## Calculated elastic constant C44, transverse speed of sound, volume per atom and formation energy of crystals that contain tin

The following table gathers 10 crystals that contain tin. For each of them, the elastic constant C44, transverse speed of sound, volume per atom and formation energy were obtained by calculation with SevenNet-l3i5 in SevenNet.

```
crystal     structure  C44 (GPa)  transverse speed of sound (km/s)  volume per atom (Å³)  formation energy (eV/atom)
Sr2CaSn3O9     P4/mmm       70.6                               3.8                 13.75                     −2.1362
ZnCdSn2O6          R3       20.7                               2.4                 12.73                     −1.4621
Fe6SiSn          R-3m       35.6                               2.3                 12.45                     −0.1562
MgNi2Sn       Heusler       49.8                               1.7                 14.60                     −0.2858
SnO2           P3_221        6.8                               1.2                 18.01                     −1.3208
Mg2GeSnS6          R3       19.8                               2.7                 20.46                     −0.6710
Fe2RuSn         F-43m       15.1                               1.2                 14.59                      0.0437
Cu5AuSn6        P-3m1       28.3                               1.5                 20.00                     −0.0426
ZnSnO3            R32       45.0                               2.7                 11.92                     −1.5007
Sc2SnPbO6         R-3       46.3                               3.0                 14.57                     −2.3708
```

The highest formation energy in the table belongs to Fe2RuSn (0.0437 eV/atom), the lowest to Sc2SnPbO6 (−2.3708 eV/atom). On the whole, the formation energy is lower where the transverse speed of sound is higher. This is a tendency, not a strict law. Fe6SiSn is an exception: its transverse speed of sound is higher than that of SnO2 (2.3 km/s against 1.2 km/s), yet its formation energy is higher, −0.1562 eV/atom against −1.3208 eV/atom. Taking the 5 crystals that contain oxygen on their own, we find a mean formation energy of −1.7581 eV/atom. For the remaining crystals the mean is −0.2224 eV/atom.